# The effective electron mass, band gap and effective hole mass of crystals of four elements compared

The effective electron mass, band gap and effective hole mass of 16 crystals of four elements were calculated with LDA in GPAW, and the results are collected in the following table. We start from structures that had already been relaxed with r2SCAN. Unlike the other columns, the mean atomic mass needs no calculation of this kind, since it follows from the formula.

```json
[
  {"crystal": "ZnCd9Hg2S12", "structure": "Cm", "electron mass (mₑ)": 0.08, "mean atomic mass (u)": 78, "band gap (eV)": 0.627, "hole mass (mₑ)": 0.2},
  {"crystal": "MgCdSi2P4", "structure": "I-4", "electron mass (mₑ)": 0.42, "mean atomic mass (u)": 40, "band gap (eV)": 1.416, "hole mass (mₑ)": 0.3},
  {"crystal": "MgZnCd2O4", "structure": "P1", "electron mass (mₑ)": 0.13, "mean atomic mass (u)": 47, "band gap (eV)": 0.486, "hole mass (mₑ)": 0.4},
  {"crystal": "ZrTiPb2O6", "structure": "P4/mmm", "electron mass (mₑ)": 0.27, "mean atomic mass (u)": 65, "band gap (eV)": 2.156, "hole mass (mₑ)": 0.4},
  {"crystal": "Sc3Ga2InN6", "structure": "C2", "electron mass (mₑ)": 0.52, "mean atomic mass (u)": 39, "band gap (eV)": 1.499, "hole mass (mₑ)": 0.5},
  {"crystal": "Mg3ZnCd4O8", "structure": "P1", "electron mass (mₑ)": 0.18, "mean atomic mass (u)": 45, "band gap (eV)": 0.709, "hole mass (mₑ)": 0.5},
  {"crystal": "GaInCdS4", "structure": "Ama2", "electron mass (mₑ)": 0.19, "mean atomic mass (u)": 61, "band gap (eV)": 1.024, "hole mass (mₑ)": 0.7},
  {"crystal": "ZnIn4CdS8", "structure": "F-43m", "electron mass (mₑ)": 0.10, "mean atomic mass (u)": 64, "band gap (eV)": 0.876, "hole mass (mₑ)": 0.9},
  {"crystal": "LiMg4B3N6", "structure": "Im-3m", "electron mass (mₑ)": 0.30, "mean atomic mass (u)": 16, "band gap (eV)": 1.291, "hole mass (mₑ)": 1.1},
  {"crystal": "BaSr2Hf3O9", "structure": "P4/mmm", "electron mass (mₑ)": 0.46, "mean atomic mass (u)": 66, "band gap (eV)": 3.540, "hole mass (mₑ)": 1.3},
  {"crystal": "BaHfAs2O8", "structure": "P-3m1", "electron mass (mₑ)": 0.48, "mean atomic mass (u)": 49, "band gap (eV)": 3.830, "hole mass (mₑ)": 1.9},
  {"crystal": "ScGa2InO6", "structure": "P-3m1", "electron mass (mₑ)": 0.30, "mean atomic mass (u)": 40, "band gap (eV)": 2.138, "hole mass (mₑ)": 2.1},
  {"crystal": "TaNb2VO10", "structure": "Pm", "electron mass (mₑ)": 1.10, "mean atomic mass (u)": 41, "band gap (eV)": 0.950, "hole mass (mₑ)": 2.2},
  {"crystal": "Hf3Si6Ge3N16", "structure": "P1", "electron mass (mₑ)": 0.53, "mean atomic mass (u)": 41, "band gap (eV)": 2.937, "hole mass (mₑ)": 2.2},
  {"crystal": "BaHfSb2O8", "structure": "P-3m1", "electron mass (mₑ)": 0.42, "mean atomic mass (u)": 57, "band gap (eV)": 2.397, "hole mass (mₑ)": 2.5},
  {"crystal": "ScInBi2O6", "structure": "R3", "electron mass (mₑ)": 0.76, "mean atomic mass (u)": 67, "band gap (eV)": 2.861, "hole mass (mₑ)": 3.5}
]
```

The effective hole mass ranges from 0.2 mₑ for ZnCd9Hg2S12 up to 3.5 mₑ for ScInBi2O6. Broadly speaking, the crystals with a larger effective hole mass are also those with a larger effective electron mass, though the link is a tendency rather than a rule. One exception is ZnIn4CdS8 compared with MgCdSi2P4. Its effective hole mass of 0.9 mₑ exceeds the 0.3 mₑ of MgCdSi2P4, while its effective electron mass of 0.10 mₑ is smaller than the 0.42 mₑ of MgCdSi2P4. If we split the table, the 6 crystals that contain cadmium come to a mean effective hole mass of 0.5 mₑ, and the remaining ones to 1.8 mₑ.

As a rule, LDA gives band gaps that are smaller than those found by measurement.